Calculations with PW91 in SIESTA supplied the minimum direct gaps shown here for 14 crystals that contain oxygen. Structures used here were relaxed beforehand with PBEsol. Only the formula is needed for the mean atomic mass, so it is not a result of the calculations.

```
crystal,minimum direct gap (eV),mean atomic mass (u)
MgZnO2 (Pmn2_1),2.011,30.42
ZrTiO4 (C2/m),2.962,33.85
Ta2O5 (Pmmn),2.743,63.13
Co3O4 (Fd-3m),0.244,34.40
Mg4SiGeO8 (P3m1),3.983,23.28
SiSn2CO8 (P3m1),1.130,33.79
Zr3GeO8 (P-4m2),1.024,39.52
BaSrTi2O6 (Cm),2.366,41.67
Sr2ZrTiO6 (P4/mmm),2.146,41.03
SiGeO4 (P2_1/c),2.718,27.45
Sc2GaInO6 (R3),3.931,37.04
SrZrO3 (Pnma),3.747,45.37
ZrTiPb2O6 (P4/mmm),1.684,64.95
Ga2O3 (R-3c),2.944,37.49
```

In this set, knowing the minimum direct gap of a crystal says little about its mean atomic mass. For Ta2O5 and SiGeO4, the minimum direct gap hardly differs (2.743 eV against 2.718 eV), while the mean atomic mass does (63.13 u against 27.45 u). Values of minimum direct gap range from 0.244 eV for Co3O4 up to 3.983 eV for Mg4SiGeO8.